Here we compare 11 point defects in crystals that contain silicon. For each, the table gives the maximum shift of a host atom, gap between filled and empty levels and outward shift of the neighbours. These were calculated with PBEsol, using VASP 6.6.1.

| crystal | crystal structure | defect | max. shift of a host atom (Å) | gap between filled and empty levels (eV) | mean outward shift of neighbours (Å) |
|---|---|---|---|---|---|
| SiO2 | C2 | O vacancy (site 5 of 5), cell of 35 atoms | 0.24 | 4.6 | −0.23 |
| Si3GeO8 | Cmmm | O vacancy (site 2 of 3), cell of 23 atoms | 0.41 | 3.0 | −0.07 |
| Hf2SiGeO8 | I-4m2 | O vacancy (next to 1 Si), cell of 35 atoms | 0.24 | 2.6 | −0.22 |
| Ge2SiN4 | I-42d | Ge-on-Si antisite, cell of 28 atoms | 0.09 | 2.5 | 0.09 |
| Si5CN8 | I-4 | Si-on-C antisite, cell of 56 atoms | 0.22 | 2.5 | 0.21 |
| Zn2SiGeN4 | Pc | Ge-on-Zn antisite (site 2 of 2), cell of 32 atoms | 0.39 | 1.0 | 0.16 |
| Si | Cmcm | Si vacancy (site 2 of 2), +1% biaxial strain in the (11-20) plane, cell of 31 atoms | 0.70 | 0.5 | 0.42 |
| CrSi2 | P6_222 | Si-on-Cr antisite, cell of 27 atoms | 0.20 | 0.0 | 0.03 |
| Si3Sn | Pmn2_1 | Sn vacancy, cell of 31 atoms | 0.69 | 0.0 | −0.37 |
| Si5Ge | I-4m2 | Si vacancy (site 1 of 3), cell of 29 atoms | 0.29 | 0.0 | −0.28 |
| Si3Ge4Sn3 | R3m | Ge-on-Sn antisite (next to 1 Ge and 3 Si), cell of 30 atoms | 0.14 | 0.0 | −0.14 |

The outward shift of the neighbours does not follow the gap between filled and empty levels in any clear way. Neither rises nor falls with the other. The range of the outward shift of the neighbours runs from −0.37 Å for the Sn vacancy in Si3Sn to 0.42 Å for the Si vacancy in Si. Among the crystals that contain nitrogen, 3 in all, the mean outward shift of the neighbours is 0.15 Å. Among the remaining ones it is −0.11 Å.